Calculated density and formation energy for crystals that contain oxygen

Below you'll find 9 crystals that contain oxygen with their density and formation energy. These are calculated values. The method was PBEsol, run in VASP.

```
crystal    structure  density (g/cm³)  formation energy (eV/atom)
HfTaO4         P-4m2            11.13                       -3.02
CuHgO           Cmme             8.84                       -0.18
TiBiO3          R-3c             8.50                       -2.15
Pb5S4O        I4/mmm             8.15                       -0.57
ZrHfNb2O8       Amm2             7.61                       -3.01
AlBiO3           R-3             6.68                       -2.16
CoNiO3           R-3             6.41                       -1.04
NaZr2BiO6     P4/mmm             6.16                       -2.57
Mg5CdO6       P4/mmm             4.49                       -2.46
```

Density and formation energy don't seem to be related here in any clear way. HfTaO4 has the highest density in the table, at 11.13 g/cm³. Mg5CdO6 has the lowest, at 4.49 g/cm³.